Table of minimum direct gaps for crystals that contain bromine

Below are 16 crystals that contain bromine. The minimum direct gaps in the table come from rev-vdW-DF2 calculations run in Quantum ESPRESSO. The calculations do not produce the mean atomic mass. It is taken from the formula.

```
crystal,structure,minimum direct gap (eV),mean atomic mass (u)
HgBr,I4/mmm,2.38,140.2
PbBr2,CdI2 type,2.42,122.3
HgBr2,P4_2/nmc,1.17,120.1
BiBr3,P6_322,2.21,112.2
BiBr3,P2_1/c,2.61,112.2
PbBr4,P-43m,0.18,105.4
HfBr4,P-43m,4.04,99.6
CdBr2,R-3m,2.78,90.7
InBr3,C2/m,2.34,88.6
Al2InTlBr8,P-1,2.25,84.4
GaTlBr2Cl2,C2/m,1.84,84.1
MoBr6,Im-3m,0.85,82.2
ZrBr4,P2/c,2.73,82.2
SiBr4,P-43m,3.24,69.5
GaAgBr2Cl2,C2/m,1.27,68.1
MoSiBr4N2,Amm2,1.80,59.0
```

Of all entries, HfBr4 has the largest minimum direct gap (4.04 eV), while the minimum direct gap of PbBr4 is smallest (0.18 eV). There is no clear trend between the minimum direct gap and the mean atomic mass here. HgBr and InBr3 have nearly the same minimum direct gap (2.38 eV and 2.34 eV), but clearly different mean atomic masses: 140.2 u and 88.6 u. Calculations of this kind do not show whether all of these crystals can be made, and some of them exist only on paper.